**Lattice parameter a, shear modulus, formation energy and elastic constant C44 for a set of crystals with the fluorite structure**

Listed below are 7 crystals with the fluorite structure together with their lattice parameter a, shear modulus, formation energy and elastic constant C44, as calculated in SevenNet at the SevenNet-0 level.

| crystal | a (Å) | shear modulus (GPa) | formation energy (eV/atom) | C44 (GPa) |
|---|---|---|---|---|
| HfO2 | 5.0748 | 106 | -3.5092 | 72.2 |
| ZrO2 | 5.1491 | 93 | -3.3101 | 62.4 |
| TiO2 | 4.8231 | 96 | -2.8780 | 49.1 |
| CoGe2 | 5.6742 | 14 | -0.1719 | 22.4 |
| CoSi2 | 5.3630 | 13 | -0.4783 | 20.5 |
| CoRh2 | 5.6313 | 22 | 0.4282 | 14.7 |
| AuBi2 | 7.0713 | 10 | -0.0593 | 7.8 |

Of the crystals listed, CoRh2 has the highest formation energy (0.4282 eV/atom) and HfO2 the lowest (-3.5092 eV/atom). As a general trend, a crystal with a higher elastic constant C44 tends to have a lower formation energy. Compare CoGe2 with CoSi2. The elastic constant C44 is 22.4 GPa for CoGe2 and 20.5 GPa for CoSi2, so CoGe2 has the higher elastic constant C44, but its formation energy is higher: -0.1719 eV/atom against -0.4783 eV/atom. The mean formation energy is -3.2324 eV/atom among the 3 crystals that contain oxygen and -0.0703 eV/atom among those that do not.